## Table of minimum direct gap, mean nearest-neighbour distance and density for crystals of space group P3m1

Below are 7 crystals of space group P3m1 with their minimum direct gap, mean nearest-neighbour distance and density. The values come from calculations with revPBE+D3(BJ), run in Quantum ESPRESSO. The calculations do not give the mean atomic mass. The formula does.

| crystal | mean atomic mass (u) | minimum direct gap (eV) | mean nearest-neighbour distance (Å) | density (g/cm³) |
|---|---|---|---|---|
| GaInN2 | 53.1 | 0.39 | 1.9977 | 6.56 |
| Ga3InN4 | 47.5 | 0.76 | 1.9679 | 6.34 |
| CdPbI4 | 137.9 | 2.29 | 3.1177 | 6.08 |
| Ga3AsN4 | 42.5 | 0.73 | 1.9624 | 5.67 |
| Cd2SeS | 84.0 | 0.87 | 2.5594 | 5.24 |
| GaAlN2 | 31.2 | 3.01 | 1.8997 | 4.77 |
| Mg2SeS | 39.9 | 3.15 | 2.4545 | 2.81 |

- The mean nearest-neighbour distance and the mean atomic mass tend to rise together. A larger mean nearest-neighbour distance mostly goes with a higher mean atomic mass.
- One exception is Mg2SeS. It has a larger mean nearest-neighbour distance than Ga3InN4 (2.4545 Å against 1.9679 Å), but a lower mean atomic mass (39.9 u against 47.5 u).
- The mean nearest-neighbour distance ranges from 1.8997 Å for GaAlN2 to 3.1177 Å for CdPbI4.